# Transverse speed of sound, bulk modulus, Young's modulus and volume per atom computed for crystals that contain antimony

The transverse speed of sound, bulk modulus, Young's modulus and volume per atom of 18 crystals that contain antimony are given in the table. All of them were obtained from calculations with PBEsol in VASP 6.6.1.

| crystal | structure | transverse speed of sound (km/s) | bulk modulus (GPa) | Young's modulus (GPa) | volume per atom (Å³) |
|---|---|---|---|---|---|
| BaSbPO2 | P4/mmm | 3.0 | 92.52 | 135.3 | 18.15 |
| Sc4SbAs3 | Pm-3m | 3.1 | 85.24 | 125.1 | 21.09 |
| MnIrSb | half-Heusler | 2.0 | 158.39 | 123.2 | 18.27 |
| AlGa3SbP3 | R3m | 3.2 | 74.14 | 109.5 | 22.15 |
| Be2SiSnSbAs3 | P1 | 3.0 | 68.48 | 109.4 | 21.67 |
| Al2GaSbP2 | Imm2 | 3.3 | 72.73 | 100.3 | 22.96 |
| ZnSiSbP | I2_12_12_1 | 3.0 | 70.35 | 99.7 | 22.65 |
| Ga2BSb3 | P3m1 | 2.6 | 62.21 | 94.0 | 24.88 |
| Al2GaSb2As | Imm2 | 2.7 | 57.77 | 81.2 | 26.92 |
| Al3GaSb2As2 | R3m | 2.7 | 59.36 | 80.9 | 26.03 |
| Al3GaSb3P | Pm | 2.7 | 59.25 | 80.3 | 26.66 |
| ZnAlSbSe | R3m | 2.4 | 54.71 | 70.1 | 25.96 |
| AlGa3BiSb3 | Pmm2 | 2.1 | 48.61 | 66.7 | 29.49 |
| Mg3SbAs | Cmme | 2.7 | 45.08 | 61.9 | 25.90 |
| Na2Sb2TeSe3 | Pm | 2.0 | 36.84 | 53.5 | 26.68 |
| SrCd2Sb2 | P-3m1 | 1.7 | 42.86 | 47.8 | 29.73 |
| RbK2Au3Sb2 | R3m | 1.1 | 21.40 | 23.1 | 30.55 |
| BiSbTe2Se | C2 | 1.0 | 26.39 | 19.3 | 30.50 |

- Of the crystals in the table, MnIrSb has the highest bulk modulus (158.39 GPa) and RbK2Au3Sb2 the lowest bulk modulus (21.40 GPa).
- The Young's modulus and the bulk modulus mostly move together in this table, with a higher Young's modulus usually meaning a higher bulk modulus.
- An example that does not fit is BaSbPO2, whose Young's modulus of 135.3 GPa is higher than the 123.2 GPa of MnIrSb, while its bulk modulus, at 92.52 GPa, is lower than the 158.39 GPa of MnIrSb.
- Sc4SbAs3 and MnIrSb have nearly the same Young's modulus (125.1 GPa and 123.2 GPa), but their bulk modulus differs clearly: 85.24 GPa against 158.39 GPa.